**Calculated band gap and ionisation energy of films with (100) faces**

Calculations with PBE, carried out in GPAW, provided the band gap and ionisation energy of the 11 films with (100) faces given in the table.

| crystal | crystal structure | film | band gap (eV) | ionisation energy (eV) |
|---|---|---|---|---|
| Ga3BiAs2(100) | I-4m2 | 4.2 Å | 0.59 | 4.4 |
| SiGe(100) | Pmma | 11.9 Å, H-capped | 1.01 | 4.5 |
| SiGe2(100) | Pmn2_1 | 8.0 Å, H-capped | 1.25 | 4.6 |
| Mg2Zn3O5(100) | C2/m | 3.4 Å | 0.75 | 4.9 |
| AlGa2As3(100) | Imm2 | 10.2 Å | 0.85 | 5.1 |
| Al5AsP4(100) | I-4 | 8.8 Å | 0.62 | 5.2 |
| Sr3Cd3Ge3Te8S4(100) | – | 13 Å, S at the surface | 0.80 | 5.4 |
| Cd3Se2S(100) | Imm2 | 8.6 Å | 1.49 | 5.9 |
| Ga2O3(100) | C2/m | 18.2 Å | 1.89 | 7.2 |
| HfO2(100) | – | 10 Å, O at the surface | 4.22 | 7.7 |
| GeO2(100) | rutile | 9.0 Å | 1.93 | 8.3 |

Of the crystals listed, GeO2(100) has the highest ionisation energy (8.3 eV) and Ga3BiAs2(100) the lowest ionisation energy (4.4 eV). In general, a larger band gap is accompanied by a higher ionisation energy. Counter to this tendency, the ionisation energy of SiGe(100) (4.5 eV) is lower than that of Al5AsP4(100) (5.2 eV), even though the band gap of SiGe(100) is larger (1.01 eV vs 0.62 eV). SiGe2(100) and Sr3Cd3Ge3Te8S4(100) constitute a further exception. The band gap of SiGe2(100) (1.25 eV) is larger than that of Sr3Cd3Ge3Te8S4(100) (0.80 eV), but its ionisation energy (4.6 eV) is lower than that of Sr3Cd3Ge3Te8S4(100) (5.4 eV).